Elemental crystals: calculated volume per atom and density

Listed below are volume per atom and density for 11 elemental crystals. None of the values is measured, since all come from r2SCAN+D3(BJ) calculations in VASP 6.6.1.

| crystal | volume per atom (Å³) | density (g/cm³) |
|---|---|---|
| O (R-3m) | 17.357 | 1.53 |
| Sn (diamond) | 34.865 | 5.65 |
| Be (hcp) | 7.698 | 1.94 |
| Al (hcp) | 15.673 | 2.86 |
| In (bcc) | 25.956 | 7.35 |
| Bi (C2/m) | 32.799 | 10.58 |
| O (P3_221) | 11.581 | 2.29 |
| Sb (R-3m) | 30.466 | 6.64 |
| As (Cmce) | 23.330 | 5.33 |
| Se (Pbam) | 24.533 | 5.35 |
| Te (P4/mmm) | 31.724 | 6.68 |

At 34.865 Å³, the volume per atom of Sn is the largest in the set. At 7.698 Å³, that of Be is the smallest. The data show a tendency for the density and the volume per atom to move together. A crystal with a higher density mostly has a larger volume per atom. The trend does not hold for In relative to Sn. The density is higher for In (7.35 g/cm³) than for Sn (5.65 g/cm³). The volume per atom of In (25.956 Å³) is nonetheless smaller than that of Sn (34.865 Å³). The tendency also fails for O (P3_221) and O (R-3m). Of the two, O (P3_221) has the higher density, at 2.29 g/cm³, while O (R-3m) has 1.53 g/cm³. The volume per atom of O (P3_221), at 11.581 Å³, is smaller than that of O (R-3m), at 17.357 Å³. Density is the mean atomic mass divided by the volume per atom. With mass in u and volume in Å³, multiplying by 1.6605 gives g/cm³.